# Crystals that contain nitrogen: volumes per atom

For this table we took 12 crystals that contain nitrogen and ran PET-OMat-S calculations in UPET 0.3.1 to get their volumes per atom. Unlike the other columns, the mean atomic mass needed no calculation, since the formula fixed it.

```
crystal             mean atomic mass (u)  volume per atom (Å³)
Mg2NF (I4_1/amd)                      20                11.304
Mg3Zn3Al4N8 (C2)                      27                11.510
ScTiN2 (R-3m)                         30                10.430
B5As3N2 (Imm2)                        31                10.399
Li2SnN2 (P-3m1)                       32                10.317
TiNbN2 (C2)                           42                10.340
Ti3Mo3C2N4 (P-3m1)                    43                10.261
Ga2PN (P-3m1)                         46                13.572
MoN (P6_3mc)                          55                10.112
Hf3Ti2CN4 (R3m)                       70                11.065
TiW3N4 (P3m1)                         82                11.985
Hf2CN (Fd-3m)                         96                12.117
```

The largest volume per atom in the table belonged to Ga2PN (13.572 Å³), and the smallest volume per atom belonged to MoN (10.112 Å³). Here mean atomic mass did not follow volume per atom in either direction in any clear way.

The calculations said nothing about whether all of these crystals can be made. A few of them exist only on paper.